Computed mean nearest-neighbour distance and electron affinity of films that contain cadmium

The following table collects the calculated mean nearest-neighbour distance and electron affinity of 11 films that contain cadmium. The calculations were carried out in CP2K 2026.2 at the PBE level.

```
crystal,crystal structure,film,mean nearest-neighbour distance (Å),electron affinity (eV)
CdTe(10-10),wurtzite,12.1 Å,2.82,3.69
ZnCdHgTe3(010),Imm2,6.9 Å,2.76,3.74
Cd2HgTe2Se(100),I-4m2,9.2 Å,2.74,4.31
CdSe(110),zinc blende,6.6 Å,2.65,4.11
Cd4BiPCl2(11-20),–,"9 Å, Bi at the surface",2.59,4.16
ZnCdSeS(11-20),P3m1,4.1 Å,2.37,3.64
CdZnS2(11-20),R3m,6.0 Å,2.36,3.98
Cd2SnO4(010),–,"10 Å, Cd at the surface",2.14,5.23
ZnCdSnO4(010),–,"10 Å, Zn at the surface",2.06,5.86
AlInCdO4(11-20),R3m,8.4 Å,1.99,4.75
Cd2As2O7(110),C2/m,11.1 Å,1.82,5.53
```

The largest electron affinity in the table belongs to ZnCdSnO4(010), with 5.86 eV, and the smallest to ZnCdSeS(11-20), with 3.64 eV. The mean nearest-neighbour distance and the electron affinity tend to move in opposite directions across the table. A counterexample is provided by Cd2HgTe2Se(100) and ZnCdSeS(11-20). The mean nearest-neighbour distance is 2.74 Å for Cd2HgTe2Se(100) and 2.37 Å for ZnCdSeS(11-20), so that of Cd2HgTe2Se(100) is larger. The electron affinity is 4.31 eV for Cd2HgTe2Se(100) and 3.64 eV for ZnCdSeS(11-20), so that of Cd2HgTe2Se(100) is larger. The tendency is also violated by Cd4BiPCl2(11-20) relative to CdZnS2(11-20). With 2.59 Å, the mean nearest-neighbour distance of Cd4BiPCl2(11-20) is larger than the 2.36 Å of CdZnS2(11-20), whereas the electron affinity of Cd4BiPCl2(11-20) is larger, at 4.16 eV against 3.98 eV. Of the crystals listed, 4 contain oxygen. Their mean electron affinity is 5.34 eV, while that of the others is 3.95 eV.